Here 14 crystals that contain arsenic are set side by side by their volume per atom, maximum zone-centre phonon frequency without LO shift and formation energy. Every value was computed with optB88-vdW using SIESTA.

```
crystal        structure  volume per atom (Å³)  max. phonon at Γ, no LO shift (cm⁻¹)  formation energy (eV/atom)
Li2PbAsN          P4/mmm                 17.07                                 527.7                      −0.207
GaBAsP               R3m                 17.78                                 695.0                      −0.137
TaNbAs2             Imm2                 17.95                                 262.6                      −0.520
AsP3                  Cm                 21.43                                 423.6                       0.042
Al4As3P             Amm2                 23.23                                 392.1                      −0.649
AlAs         zinc blende                 23.92                                 346.1                      −0.622
AlGa2SbAs2         I-4m2                 26.10                                 344.6                      −0.350
GaInAs2             P3m1                 26.95                                 235.3                      −0.257
Al3Sb2As           I-4m2                 28.33                                 346.5                      −0.357
Cd2AsCl              R3m                 29.04                                 205.2                      −0.462
Cd2AsBr              R3m                 30.78                                 207.2                      −0.429
NaSrAs      half-Heusler                 30.85                                 178.2                      −1.009
Cd2AsI               R3m                 33.06                                 209.9                      −0.383
Bi3As                 Cm                 33.28                                 151.3                       0.059
```

Broadly speaking, a higher maximum zone-centre phonon frequency without LO shift goes hand in hand with a smaller volume per atom in this table. The trend does not always hold. Al3Sb2As has a higher maximum zone-centre phonon frequency without LO shift than TaNbAs2 (346.5 cm⁻¹ against 262.6 cm⁻¹), yet its volume per atom is larger: 28.33 Å³ compared with 17.95 Å³. Replacing a single element with the next one down its group of the periodic table raises the maximum zone-centre phonon frequency without LO shift at every step: Cd2AsCl 205.2 cm⁻¹, Cd2AsBr 207.2 cm⁻¹, Cd2AsI 209.9 cm⁻¹. Of all the crystals listed, GaBAsP has the highest maximum zone-centre phonon frequency without LO shift, namely 695.0 cm⁻¹, and Bi3As the lowest, namely 151.3 cm⁻¹. A mean maximum zone-centre phonon frequency without LO shift of 503.6 cm⁻¹ for the 3 crystals that contain phosphorus stands against 274.1 cm⁻¹ for all the others.